**Computed density of states near the Fermi level and work function of films that contain molybdenum**

The table lists density of states near the Fermi level and work function for 6 films that contain molybdenum, calculated at the PBE level with CP2K 2026.2. Before these calculations, each structure was relaxed with PBEsol.

| crystal | crystal structure | film | DOS within 0.2 eV of the Fermi level (states/eV per atom) | work function (eV) |
|---|---|---|---|---|
| MoGe2(100) | Pnma | 12.6 Å | 0.5 | 4.794 |
| MoP(11-20) | WC type | 6.4 Å | 0.8 | 4.670 |
| TiMoSi3Ge(100) | C2 | 8.3 Å | 0.6 | 4.473 |
| VMo3(010) | Cmmm | 4.4 Å | 1.1 | 4.212 |
| WMoC(11-20) | P3m1 | 4.6 Å | 0.9 | 4.004 |
| CoMo2(101) | I4/mcm | 5.5 Å | 1.3 | 3.755 |

Crystals with a higher density of states near the Fermi level mostly have a smaller work function. The trend does not hold for MoP(11-20) and TiMoSi3Ge(100): with a higher density of states near the Fermi level (0.8 states/eV per atom against 0.6 states/eV per atom), MoP(11-20) has a larger work function (4.670 eV against 4.473 eV). The density of states near the Fermi level is highest for CoMo2(101), at 1.3 states/eV per atom, and lowest for MoGe2(100), at 0.5 states/eV per atom.